**Point defects in crystals that contain lithium: maximum atomic spin moment and gap between filled and empty levels**

This table covers 15 point defects in crystals that contain lithium. Their maximum atomic spin moment and gap between filled and empty levels were calculated with PBE using GPAW. Relaxed structures served as input, obtained beforehand with PBEsol.

```
crystal     crystal structure                                                                       defect  max. spin moment of an atom (μB)  gap between filled and empty levels (eV)
LiF                 rock salt                                                   Cd-doped, cell of 32 atoms                              0.24                                      0.00
LiBrO4                      –                                             S-doped, sheet, cell of 24 atoms                              0.15                                      0.26
LiNbF6                    R-3                                                   Mo-doped, cell of 32 atoms                              0.81                                      0.17
LiAlO2                   R-3m  F interstitial, −0.75% biaxial strain in the (0001) plane, cell of 29 atoms                              0.32                                      1.27
K3Li3AsP                  R3m                                                   Sn-doped, cell of 32 atoms                              0.17                                      0.00
Li3ClO                  Pm-3m                                                   Se-doped, cell of 40 atoms                              0.17                                      0.00
Li3Al2GaO6               C2/m                                          Li-on-Al antisite, cell of 36 atoms                              0.16                                      0.00
BaSrLi2F6              P4/mmm                                                                       25% Cd                              0.18                                      0.07
SrLiTiH6                F-43m                                                    V-doped, cell of 36 atoms                              1.95                                      0.00
LiAlS2                    R3m                                                   Pb-doped, cell of 28 atoms                              0.22                                      0.07
Li3VO4                 Pmn2_1                                            Cu interstitial, cell of 33 atoms                              0.35                                      0.00
Li2ZrF6                 P-31m                                            Cu interstitial, cell of 28 atoms                              0.15                                      0.24
Li5AgCl6                P-3m1                                                   Se-doped, cell of 48 atoms                              0.30                                      0.00
LiO                     P-62m                                                    N-doped, cell of 36 atoms                              0.22                                      0.00
LiTaO3                    R3c                                                                      16.7% N                              0.27                                      0.00
```

No clear relation between gap between filled and empty levels and maximum atomic spin moment appears in this table.